## Table of band gaps for crystals of two elements

The table lists the band gaps of 8 crystals of two elements, calculated with PBE+D3 in PySCF 2.15.1. Structural relaxation preceded the calculations and was done with PBEsol. No calculation is involved in the mean atomic mass, which follows from the composition given by the formula.

```json
[
  {"crystal": "SiSn", "structure": "P6_3/mmc", "mean atomic mass (u)": 73.40, "band gap (eV)": 0.401},
  {"crystal": "InP", "structure": "zinc blende", "mean atomic mass (u)": 72.90, "band gap (eV)": 0.642},
  {"crystal": "GaP", "structure": "zinc blende", "mean atomic mass (u)": 50.35, "band gap (eV)": 1.615},
  {"crystal": "BaH2", "structure": "P6_3/mmc", "mean atomic mass (u)": 46.45, "band gap (eV)": 1.722},
  {"crystal": "Rb2Se", "structure": "antifluorite", "mean atomic mass (u)": 83.30, "band gap (eV)": 1.877},
  {"crystal": "ZnS", "structure": "zinc blende", "mean atomic mass (u)": 48.72, "band gap (eV)": 2.174},
  {"crystal": "BaH2", "structure": "Pnma", "mean atomic mass (u)": 46.45, "band gap (eV)": 2.814},
  {"crystal": "Li2Se", "structure": "antifluorite", "mean atomic mass (u)": 30.95, "band gap (eV)": 3.391}
]
```

Of the crystals listed, Li2Se has the largest band gap, 3.391 eV, and SiSn has the smallest, 0.401 eV. There is a general tendency for the band gap to be smaller where the mean atomic mass is higher. Rb2Se and InP run against this tendency. Although the mean atomic mass of Rb2Se is higher, 83.30 u as against 72.90 u, its band gap (1.877 eV) is larger than that of InP (0.642 eV).